**Crystals of three elements: shear modulus and formation energy**

The table lists shear modulus and formation energy for 12 crystals of three elements, calculated with PBEsol in the unnamed plane-wave code.

```
crystal    structure  shear modulus (GPa)  formation energy (eV/atom)
NbCrO4        Pmn2_1                56.00                     -2.2682
Na6MnCl8       Fm-3m                13.10                     -1.7012
MoSnO5        Pmc2_1                11.70                     -1.6196
TaNb3N4         Imm2               215.29                     -1.3051
ThNi2Si2      I4/mmm                80.34                     -0.9099
ScNiGe         P-62m                75.70                     -0.8387
Ta2NbC3         Immm               224.02                     -0.6733
Ga5InN6           Cm                93.71                     -0.4605
GaBP2         Pmc2_1                85.36                     -0.2563
Mg2Sc6C        Fm-3m                27.61                     -0.2023
NbAl10W         P312                89.98                     -0.1940
In5Sb2As3       Imm2                23.78                     -0.1334
```

Ta2NbC3 has the highest shear modulus, at 224.02 GPa. MoSnO5 has the lowest, at 11.70 GPa. In this table, formation energy and shear modulus appear unrelated. The mean shear modulus is 146.32 GPa among the 4 crystals that contain niobium and 51.41 GPa among the rest.